Calculations with PET-OMat-S in UPET gave the lattice parameter a and density of 10 crystals of space group Fm-3m that contain oxygen, which are collected in this table. Unlike the other columns, the mean atomic mass followed directly from the chemical formula.

```
crystal    mean atomic mass (u)   a (Å)  density (g/cm³)
BaSrTi2O6                 41.67  7.9799              5.4
BaCaZr2O6                 45.59  8.3751              5.2
Sr2MgWO6                  47.94  8.0248              6.2
RbLiTa2O6                 55.03  8.0308              7.1
BaCaHf2O6                 63.04  8.3052              7.3
Ba2CuWO6                  61.80  8.2164              7.4
SrFeRu2O6                 44.16  7.8477              6.1
Sr2FeTeO6                 45.47  8.0768              5.7
Sr2MnFeO6                 38.20  7.8104              5.3
BaCaTi2O6                 36.91  7.9310              4.9
```

The highest density in the table, 7.4 g/cm³, was found for Ba2CuWO6. The lowest, 4.9 g/cm³, was found for BaCaTi2O6. The mean atomic mass tended to follow the density. Crystals whose density was higher generally showed a higher mean atomic mass.

BaSrTi2O6 and BaCaZr2O6 went against this. With a density of 5.4 g/cm³, BaSrTi2O6 exceeded BaCaZr2O6, at 5.2 g/cm³, yet the mean atomic mass of BaSrTi2O6 was 41.67 u and thus lower than the 45.59 u of BaCaZr2O6. The lower density of BaCaZr2O6 came from the room its atoms took up, 14.687 Å³ per atom against 12.703 Å³ for BaSrTi2O6. This outweighed their higher mass. For BaCaTi2O6 4.9 g/cm³, BaCaZr2O6 5.2 g/cm³, BaCaHf2O6 7.3 g/cm³, where only one element moved down its group, the density increased step by step.